# Computed Fermi velocity, density of states near the Fermi level and maximum atomic spin moment of crystals that contain iron

Here you find 11 crystals that contain iron. For each of them, the Fermi velocity, density of states near the Fermi level and maximum atomic spin moment were calculated with WC in FLEUR MaX-R8.1, and the table shows the results. The crystal structures were relaxed beforehand with PBEsol, a different method from the one used for these calculations.

| crystal | structure | mean Fermi velocity (×10⁵ m/s) | DOS within 0.2 eV of the Fermi level (states/eV per atom) | max. spin moment of an atom (μB) |
|---|---|---|---|---|
| MnFeNiPt | P4mm | 2.230 | 1.26 | 3.32 |
| FeNiPt | Imm2 | 3.353 | 0.87 | 2.82 |
| CdFeNiPb | P4mm | 2.820 | 0.85 | 2.60 |
| FeNi2 | I4/mmm | 3.610 | 0.82 | 2.53 |
| Fe3Ni | Cmmm | 2.823 | 1.15 | 2.39 |
| MnFeCo2 | C2/m | 2.552 | 1.23 | 2.39 |
| Fe2Ni | I4/mmm | 3.546 | 0.81 | 2.38 |
| FeNi3 | R-3m | 2.696 | 1.22 | 2.35 |
| Fe3Si | Cu3Au type | 2.106 | 0.93 | 2.03 |
| MnFe | CsCl type | 3.103 | 1.13 | 1.62 |
| FeSb | NiAs type | 3.376 | 0.86 | 1.18 |

The maximum atomic spin moment ranges from 1.18 μB for FeSb to 3.32 μB for MnFeNiPt. In this table, the density of states near the Fermi level and the maximum atomic spin moment show no clear relation.

FeNiPt and FeSb have nearly the same density of states near the Fermi level (0.87 states/eV per atom and 0.86 states/eV per atom), but their maximum atomic spin moment differs clearly: 2.82 μB against 1.18 μB. Averaged over the 7 crystals that contain nickel, the maximum atomic spin moment comes to 2.63 μB. The other crystals average 1.80 μB.